### Maximum gap near the Fermi level and change in volume per atom computed for point defects in crystals that contain carbon

10 point defects in crystals that contain carbon were calculated with PBEsol in VASP. The table gives their maximum gap near the Fermi level and change in volume per atom.

| crystal | crystal structure | defect | max. gap near the Fermi level (eV) | change in volume (%) |
|---|---|---|---|---|
| CO2 | Ima2 | 4.17% P | 3.0 | 4.2 |
| SnC3O8 | C2 | Ge-doped, cell of 24 atoms | 2.8 | 10.2 |
| Si5SnC6 | R3 | 5% Sb | 2.1 | 2.0 |
| Al2CS | P3m1 | Si-doped, cell of 36 atoms | 1.6 | -0.5 |
| Mg2C3 | Pnnm | Sn-doped, cell of 30 atoms | 1.4 | 4.1 |
| Si3SnC4 | R3m | B-doped, −0.5% biaxial strain in the (111) plane, cell of 32 atoms | 1.2 | 0.1 |
| SiC | P3m1 | 5% B | 1.0 | 1.1 |
| ZrSiC2 | P6_3mc | 12.5% Sc, +1% biaxial strain in the (0001) plane | 0.9 | -0.1 |
| Si4SnC5 | P3m1 | In-doped, cell of 40 atoms | 0.7 | -0.2 |
| K2PtC2 | P-3m1 | Cu-doped, cell of 30 atoms | 0.7 | -0.3 |

As a rule, the entries with larger maximum gaps near the Fermi level also show larger changes in volume per atom. The trend breaks for Si-doped Al2CS and SiC with 5% B. Although the maximum gap near the Fermi level of Si-doped Al2CS is larger, at 1.6 eV against 1.0 eV, its change in volume per atom of -0.5 % is smaller than the 1.1 % of SiC with 5% B.